**Results for crystals of three elements: densities**

For 12 crystals of three elements, the densities were calculated with SevenNet-0 using SevenNet 0.13.0. The results are collected in the following table. Unlike the other columns, the mean atomic mass is derived from the formula alone and was not calculated.

```
crystal   structure  mean atomic mass (u)  density (g/cm³)
SiGe4Pb3       P3m1                   118              7.0
Lu4CdNi       F-43m                   145             10.0
CaZrC4          P-1                    30              3.7
LiCuAu         Imma                    89              8.9
HfVO4         I-4m2                    49              6.3
In3As2N        P3m1                    85              5.7
LiNiO2         R-3m                    24              4.6
Co3NiSi4         R3                    43              6.6
TaNbP2           Pc                    84              8.7
AlCuTe2       I-42d                    86              5.1
PdPt3Si4        P-1                   100             10.9
CdGeP2        P-4m2                    62              4.4
```

As a rule, the crystals whose density is higher are also those whose mean atomic mass is higher. The tendency is not without exceptions. Not every pair follows the trend, however. Co3NiSi4 has a higher density than AlCuTe2, with 6.6 g/cm³ compared with 5.1 g/cm³, but its mean atomic mass of 43 u is lower than the 86 u of AlCuTe2. In the case of AlCuTe2 and Co3NiSi4, the heavier atoms of AlCuTe2 are more than offset by its volume per atom of 27.96 Å³, compared with 11.02 Å³. As a result, AlCuTe2 is the less dense of the two.